## Calculated defect formation energy and outward shift of the neighbours for point defects in crystals that contain scandium

For 10 point defects in crystals that contain scandium I have put together the defect formation energy and outward shift of the neighbours below. None of these numbers are measured. They come from PET-OMat-S calculations run in UPET.

| crystal | crystal structure | defect | defect formation energy (eV) | mean outward shift of neighbours (Å) |
|---|---|---|---|---|
| ScAlN2 | P3m1 | Sc vacancy, cell of 35 atoms | 9.71 | 0.0 |
| ScAl3In2N6 | P31m | Al vacancy, cell of 35 atoms | 8.53 | 0.3 |
| Sc2Te2Se | – | Te vacancy (6-fold site), sheet, cell of 34 atoms | 3.23 | 0.1 |
| ScInN2 | P3m1 | N vacancy (next to 1 In and 3 Sc), −1% biaxial strain in the (0001) plane, cell of 35 atoms | 2.53 | 0.0 |
| ScNbSi4 | I4/mmm | Nb vacancy, cell of 23 atoms | 2.18 | 0.0 |
| ScIr2 | cubic Laves | Sc vacancy, cell of 23 atoms | 1.45 | 0.0 |
| ScTaRu2Si2 | Pmn2_1 | Ru-on-Ta antisite, cell of 24 atoms | 0.73 | 0.0 |
| ScAl3 | Cu3Au type | Sc-on-Al antisite, cell of 32 atoms | 0.03 | 0.0 |
| ScZnInO4 | R3m | In-on-Zn antisite, cell of 49 atoms | 0.02 | 0.1 |
| Sc3AlN4 | Pmmm | Sc-on-Al antisite, +0.75% biaxial strain in the (100) plane, cell of 32 atoms | -1.84 | 0.1 |

The defect formation energy ranges from -1.84 eV for the Sc-on-Al antisite in Sc3AlN4 up to 9.71 eV for the Sc vacancy in ScAlN2. There is no clear pattern linking the outward shift of the neighbours to the defect formation energy in these data. If you separate out the 4 crystals that contain nitrogen, their mean defect formation energy is 4.73 eV, compared with 1.27 eV for the rest.

Each defect is neutral, and its energy is counted relative to the pure elements for any atoms added or removed.